Films that contain oxygen: surface energy and ionisation energy

All 10 films that contain oxygen in the table were run with WC in SIESTA 5.4.2, and the columns give surface energy and ionisation energy.

| crystal | crystal structure | film | surface energy (J/m²) | ionisation energy (eV) |
|---|---|---|---|---|
| BaSrO2(110) | P4/mmm | 8.2 Å | 0.53 | 2.47 |
| Y2Si3N4O3(100) | P-42_1m | 11.5 Å | 2.70 | 4.48 |
| WPbO4(001) | I4_1/a | 8.9 Å | 0.36 | 6.90 |
| SnSiO4(010) | Cmmm | 9.7 Å | 1.37 | 7.07 |
| K2HBrO(100) | P2_1/m | 19.0 Å | 0.21 | 4.27 |
| GeO2(0001) | P3_121 | 7.5 Å | 0.89 | 8.17 |
| Rh2O3(0001) | R-3c | 9.4 Å | 1.61 | 4.88 |
| CO2(001) | P4_12_12 | 7.1 Å | -0.15 | 8.84 |
| LaNbO4(001) | I4_1/a | 11.5 Å | 0.77 | 6.71 |
| LiAlO2(001) | P4_12_12 | 7.8 Å | 1.86 | 6.34 |

There's no obvious connection between surface energy and ionisation energy in these numbers. For CO2(001) the surface energy is -0.15 J/m², the lowest in the set, whereas Y2Si3N4O3(100) reaches 2.70 J/m², the highest.